## Computed formation energy and minimum direct gap of crystals of space group Imm2

We calculated formation energy and minimum direct gap for 12 crystals of space group Imm2. The method was PBEsol. The program was Quantum ESPRESSO 7.5. The results are listed below. Mean atomic masses were not calculated by the method. They are taken from the formula.

```
crystal     formation energy (eV/atom)  mean atomic mass (u)  minimum direct gap (eV)
Al5SbAs2P2                       -0.40                  46.8                     0.96
CsAgP2S6                         -0.40                  49.5                     0.88
Al3In2P5                         -0.42                  46.5                     1.16
Cd2HgS3                          -0.48                  86.9                     0.41
Al3AsPN                          -0.57                  33.5                     0.41
Cd3Pb5O8                         -0.97                  93.8                     1.42
Na3PN2O6                         -1.21                  18.7                     2.39
GaInCu2O4                        -1.26                  47.0                     0.65
Mg3Pb5O8                         -1.55                  77.3                     2.21
K2TiBr2Cl4                       -1.78                  47.5                     1.49
CrW2MoO12                        -1.94                  44.2                     0.41
Al4AgAu3O8                       -1.98                  58.4                     0.72
```

The formation energy does not follow the mean atomic mass in any clear way here. Compare Al5SbAs2P2 with K2TiBr2Cl4. Their mean atomic masses nearly match, at 46.8 u and 47.5 u. Their formation energies do not, at -0.40 eV/atom and -1.78 eV/atom. The mean formation energy is -0.60 eV/atom for the 5 crystals that contain phosphorus. For the remaining crystals it is -1.42 eV/atom.